## Crystals of space group R-3m: densities of states near the Fermi level

Using VASP 6.6.1 with HSE06+D3(BJ), we obtained the densities of states near the Fermi level of 6 crystals of space group R-3m, listed in the table below. Structures used here come from earlier relaxations with r2SCAN+D3(BJ). The mean atomic mass is not a result of the calculations. It follows directly from the formula.

```
crystal  mean atomic mass (u)  DOS within 0.2 eV of the Fermi level (states/eV per atom)
As4Te3                     97                                                      0.064
HfTe2                     145                                                      0.100
P                          31                                                      0.112
Bi3Se4                    135                                                      0.303
TaS2                       82                                                      0.384
TaSe2                     113                                                      0.426
```

We find no clear link between the density of states near the Fermi level and the mean atomic mass for this set of crystals. At the top of the density of states near the Fermi level range stands TaSe2 with 0.426 states/eV per atom. At the bottom stands As4Te3 with 0.064 states/eV per atom.